Below, the density of states near the Fermi level and maximum atomic spin moment are listed for 8 crystals that contain aluminium. These values were obtained from calculations with revPBE in FLEUR MaX-R8.1. The calculations were done on structures that had previously been relaxed with PBEsol. The mean atomic mass is not a result of the calculations but follows directly from the formula.

| crystal | structure | DOS within 0.2 eV of the Fermi level (states/eV per atom) | max. spin moment of an atom (μB) | mean atomic mass (u) |
|---|---|---|---|---|
| AlFe2Ir | P4/mmm | 0.9 | 2.1 | 83 |
| Al2Co3Ru3 | P-6m2 | 1.2 | 1.0 | 67 |
| AlFe2Rh | P4/mmm | 0.7 | 2.1 | 60 |
| Al2Co3Ir3 | P-6m2 | 1.4 | 1.2 | 101 |
| Al2Co3Ni3 | P-6m2 | 1.1 | 1.3 | 51 |
| MnAlFePt | F-43m | 0.6 | 2.9 | 83 |
| Al2Co3Rh3 | P-6m2 | 1.5 | 1.5 | 67 |
| AlFe2Co | P4/mmm | 0.9 | 2.0 | 49 |

The maximum atomic spin moment ranges from 1.0 μB for Al2Co3Ru3 to 2.9 μB for MnAlFePt. A tendency can be seen for the maximum atomic spin moment to be smaller where the density of states near the Fermi level is higher. Against this tendency, Al2Co3Rh3 has a higher density of states near the Fermi level than Al2Co3Ru3 (1.5 states/eV per atom against 1.2 states/eV per atom) and still a larger maximum atomic spin moment (1.5 μB against 1.0 μB). For the 4 crystals that contain iron, the mean maximum atomic spin moment is 2.3 μB. For the remaining ones, it is 1.2 μB.